Computed density and Poisson's ratio across crystals that contain silver

Below are 12 crystals that contain silver with their density and Poisson's ratio, as calculated using VASP 6.6.1 with PBEsol.

```
crystal,structure,density (g/cm³),Poisson's ratio
Cs2LiAgCl4,P4mm,3.755,0.349
K2AgI3,P-3m1,4.311,0.398
Mg3Ag2Se4,P-43m,4.498,0.388
Al2CuAgSe4,I-4,4.956,0.346
AlGaAg2Se4,I-4,5.393,0.364
Ga2CuAgSe4,I-4,5.683,0.336
Ag4BrCl3,Pm-3m,6.140,0.426
InAgI2,I4/mcm,6.323,0.334
AgH,wurtzite,8.333,0.384
ZnAg,R-3m,9.350,0.375
Cu3Ag,Cu3Au type,9.738,0.348
Cu2AgPt,Pmm2,12.880,0.384
```

At the top of the density range sits Cu2AgPt with 12.880 g/cm³. At the bottom is Cs2LiAgCl4 with 3.755 g/cm³. In this set, knowing the Poisson's ratio of a crystal says little about its density.